Table 1 lists the Poisson's ratio and mean nearest-neighbour distance of 6 crystals that contain tantalum. I calculated all values with SevenNet-l3i5 in SevenNet 0.13.0.

| crystal | structure | Poisson's ratio | mean nearest-neighbour distance (Å) |
|---|---|---|---|
| TaCo2Ir | P4/mmm | 0.37 | 2.635 |
| Ta6FeNi | Pm-3 | 0.36 | 2.623 |
| Ba2ScTaO6 | P4/mmm | 0.24 | 2.191 |
| MgTaInC | P-6m2 | 0.35 | 2.428 |
| Ta2As3 | C2/m | 0.32 | 2.591 |
| Ta2AlRu3 | P4/mmm | 0.44 | 2.688 |

As a rule, though not without exception, a crystal with a higher Poisson's ratio also has a larger mean nearest-neighbour distance here. The trend breaks down for MgTaInC relative to Ta2As3. Its Poisson's ratio is higher, at 0.35 against 0.32, but its mean nearest-neighbour distance is smaller, at 2.428 Å against 2.591 Å. The calculated Poisson's ratio is lowest for Ba2ScTaO6, with 0.24, and highest for Ta2AlRu3, with 0.44.